We report here the electron affinity and minimum direct gap of 8 films that contain silicon, as calculated at the AM05 level in Quantum ESPRESSO 7.5. Prior to these calculations, all structures were relaxed with PBEsol.

| crystal | crystal structure | film | electron affinity (eV) | minimum direct gap (eV) |
|---|---|---|---|---|
| TiSiO4(001) | P2_1 | 4.8 Å | 5.14 | 1.090 |
| Mg3BeSi2(111) | – | 15 Å, Be at the surface | 4.50 | 0.875 |
| ZnSiN2(11-20) | R3m | 9.2 Å | 4.17 | 1.198 |
| SiGe(110) | zinc blende | 9.8 Å, H-capped | 3.43 | 0.989 |
| Si3Ge(11-20) | R3m | 7.8 Å, H-capped | 3.42 | 1.131 |
| Mg2Si(111) | – | 15 Å, Mg at the surface | 2.83 | 0.690 |
| SiO2(100) | P4_12_12 | 5.0 Å | 2.80 | 5.735 |
| CsSi(001) | Cmcm | 7.8 Å | 1.90 | 0.318 |

Within this set, the minimum direct gap does not vary with the electron affinity in any systematic way. With electron affinities of 2.83 eV and 2.80 eV, Mg2Si(111) and SiO2(100) are nearly matched, but the minimum direct gap of Mg2Si(111) is 0.690 eV and that of SiO2(100) is 5.735 eV.